**Elastic constant C44, longitudinal speed of sound, Poisson's ratio and volume per atom of crystals that contain barium**

Calculations with SevenNet-l3i5 in SevenNet give the elastic constant C44, longitudinal speed of sound, Poisson's ratio and volume per atom of 20 crystals that contain barium, collected in the table below.

| crystal | structure | C44 (GPa) | longitudinal speed of sound (km/s) | Poisson's ratio | volume per atom (Å³) |
|---|---|---|---|---|---|
| Ba2AlSbO6 | P4/mmm | 117 | 6.441 | 0.2098 | 13.297 |
| BaGeO3 | cubic perovskite | 131 | 6.380 | 0.2120 | 12.684 |
| Ba2GePbO6 | P4/mmm | 71 | 5.303 | 0.2252 | 14.674 |
| Ba2SrTi3O9 | P-3m1 | 93 | 7.254 | 0.2490 | 12.850 |
| BaSr2Hf3O9 | P4/mmm | 81 | 6.174 | 0.2509 | 14.411 |
| Ba2SrZr3O9 | P4/mmm | 73 | 6.835 | 0.2583 | 15.199 |
| Ba3Zr2Nb2O12 | R-3m | 106 | 7.063 | 0.2610 | 15.123 |
| Ba2YNbO6 | P4/mmm | 55 | 6.219 | 0.2648 | 15.837 |
| BaTaPO2 | P4/mmm | 46 | 5.786 | 0.2695 | 17.173 |
| BaPt4O8 | R-3m | 18 | 3.630 | 0.2780 | 16.537 |
| Ba2HfNbO6 | P4/mmm | 69 | 6.072 | 0.2832 | 14.624 |
| BaHf2SnO6 | P4/mmm | 59 | 5.719 | 0.2902 | 14.531 |
| BaSrIN | R3m | 15 | 3.420 | 0.2974 | 30.291 |
| Ba2TiWO6 | P4/mmm | 67 | 5.883 | 0.3030 | 13.860 |
| Ba2TiVO6 | P4/mmm | 97 | 6.380 | 0.3060 | 12.981 |
| BaHfFe2O6 | R3 | 33 | 5.046 | 0.3111 | 12.905 |
| Ba3MgP2O | P4/mmm | 10 | 3.792 | 0.3139 | 32.668 |
| BaCaNb2O6 | P4/mmm | 36 | 6.741 | 0.3354 | 13.815 |
| BaMg2Bi2 | P-3m1 | 13 | 2.827 | 0.3533 | 35.150 |
| Ba2CuSe3 | P-6 | 1 | 2.715 | 0.4587 | 39.774 |

- Looking at longitudinal speed of sound alone, Ba2SrTi3O9 leads with 7.254 km/s, and Ba2CuSe3 trails with 2.715 km/s.
- Where the elastic constant C44 is higher, the longitudinal speed of sound is mostly higher too.
- Ba2GePbO6 and BaCaNb2O6 go against this tendency. Ba2GePbO6 has the higher elastic constant C44 (71 GPa against 36 GPa), yet its longitudinal speed of sound is lower than that of BaCaNb2O6: 5.303 km/s compared with 6.741 km/s.
- BaGeO3 and Ba2SrTi3O9 break the pattern too: BaGeO3 has the higher elastic constant C44 of the two (131 GPa against 93 GPa), yet its longitudinal speed of sound of 6.380 km/s is lower than the 7.254 km/s of Ba2SrTi3O9.
- The 17 crystals that contain oxygen have a mean longitudinal speed of sound of 5.925 km/s, the others one of 2.987 km/s.